We calculated the electron affinity and minimum direct gap of 7 films with (001) faces with HSE06 in Quantum ESPRESSO. The table gives the values. The calculations started from crystal structures that had been relaxed with PBEsol.

```
crystal       crystal structure                     film  electron affinity (eV)  minimum direct gap (eV)
Ti3S2O4(001)                  –    7 Å, S at the surface                    5.53                    2.029
Si(001)                 diamond          9.5 Å, H-capped                    3.57                    1.987
CaS(001)              rock salt                    8.5 Å                    1.85                    3.573
RbBr(001)             rock salt                   10.2 Å                    1.26                    5.331
RbCl(001)             rock salt                   13.1 Å                    0.94                    5.992
CsCl(001)             rock salt                    6.9 Å                    0.86                    5.797
RbKH2(001)                    –  11 Å, Rb at the surface                    0.63                    4.081
```

The electron affinity and the minimum direct gap mostly ran in opposite directions: crystals with a larger electron affinity generally showed a smaller minimum direct gap. Comparing RbCl(001) with RbKH2(001) went against the tendency: the electron affinity of RbCl(001) was larger (0.94 eV against 0.63 eV), yet its minimum direct gap was larger (5.992 eV against 4.081 eV). In this set, the minimum direct gap was largest for RbCl(001), with 5.992 eV, and smallest for Si(001), with 1.987 eV. Splitting the table gave a mean minimum direct gap of 5.135 eV for the 3 crystals that contain rubidium and of 3.346 eV for the rest.